## A table of longitudinal speed of sound, shear modulus and Debye temperature for crystals that contain calcium

Calculations with r2SCAN in GPAW provide the longitudinal speed of sound, shear modulus and Debye temperature of the 9 crystals that contain calcium gathered in the table below.

| crystal | structure | longitudinal speed of sound (km/s) | shear modulus (GPa) | elastic Debye temperature (K) |
|---|---|---|---|---|
| CaMgGe | half-Heusler | 5.458 | 32 | 366 |
| Ca3AsCl3 | Pm-3m | 5.492 | 28 | 359 |
| Ca3SnSe4 | Pm-3m | 4.704 | 33 | 304 |
| Ca2LiIn | Heusler | 4.495 | 22 | 295 |
| Ca3AsBr3 | Pm-3m | 4.572 | 26 | 289 |
| SrCa2AsBr3 | P4/mmm | 4.321 | 24 | 266 |
| Ca3AsI3 | Pm-3m | 3.941 | 21 | 235 |
| CaSn3 | Cu3Au type | 3.585 | 23 | 213 |
| CaSnPb2 | P4/mmm | 2.878 | 19 | 163 |

The Debye temperatures range from 163 K for CaSnPb2 up to 366 K for CaMgGe. A tendency can be seen between the two properties, in that a higher longitudinal speed of sound usually comes with a higher Debye temperature. Compare Ca3AsCl3 and CaMgGe. Although the longitudinal speed of sound of Ca3AsCl3 is higher (5.492 km/s against 5.458 km/s), its Debye temperature (359 K) is lower than the 366 K of CaMgGe. In the series Ca3AsCl3 359 K, Ca3AsBr3 289 K, Ca3AsI3 235 K, where only one element changes as one moves down a group of the periodic table, the Debye temperature falls at each step. Averaged over the 3 crystals that contain tin, the Debye temperature comes to 227 K, compared with 302 K for the remainder.